## Crystals of space group P-62m: calculated volume per atom, density of states near the Fermi level and density

The following table gathers calculated values of the volume per atom, density of states near the Fermi level and density for 11 crystals of space group P-62m. All of them come from r2SCAN calculations carried out in the unnamed code.

| crystal | volume per atom (Å³) | DOS within 0.2 eV of the Fermi level (states/eV per atom) | density (g/cm³) |
|---|---|---|---|
| Zr6ZnSb2 | 21.95 | 0.542 | 7.2 |
| Ti5Nb | 17.51 | 1.363 | 5.3 |
| Ti5Ta | 17.48 | 1.351 | 6.7 |
| Ti5V | 16.63 | 1.372 | 4.8 |
| ZrPdSi | 16.48 | 0.406 | 7.6 |
| HfRuSi | 15.50 | 0.391 | 11.0 |
| HfGaNi | 15.16 | 0.272 | 11.2 |
| NbPdSi | 15.11 | 0.815 | 8.3 |
| HfO | 12.44 | 0.023 | 13.0 |
| Ta2WN3 | 11.20 | 0.444 | 14.5 |
| Ni2Si | 10.72 | 0.312 | 7.5 |

On the whole, the volume per atom is smaller in crystals whose density is higher, although not in every case. A counterexample is provided by HfGaNi and Ni2Si. With a density of 11.2 g/cm³, HfGaNi lies above Ni2Si at 7.5 g/cm³, but its volume per atom, at 15.16 Å³, is larger than the 10.72 Å³ found for Ni2Si. Although HfGaNi has the larger volume per atom, it is the denser of the two. The reason is that its atoms are heavier on average, 102.30 u against 48.49 u for Ni2Si. For Zr6ZnSb2 and Ti5V, the density values are 7.2 g/cm³ and 4.8 g/cm³, respectively, so Zr6ZnSb2 has the higher density. Its volume per atom of 21.95 Å³ is nevertheless larger than the 16.63 Å³ of Ti5V, which again goes against the tendency. The mean atomic mass explains the result. It is 95.14 u for Zr6ZnSb2 and 48.38 u for Ti5V, and this difference more than makes up for the larger volume per atom of Zr6ZnSb2, so Zr6ZnSb2 has the higher density. Along Ti5V 16.63 Å³, Ti5Nb 17.51 Å³, Ti5Ta 17.48 Å³, in which one element descends its group of the periodic table, the volume per atom moves up and down rather than in one direction.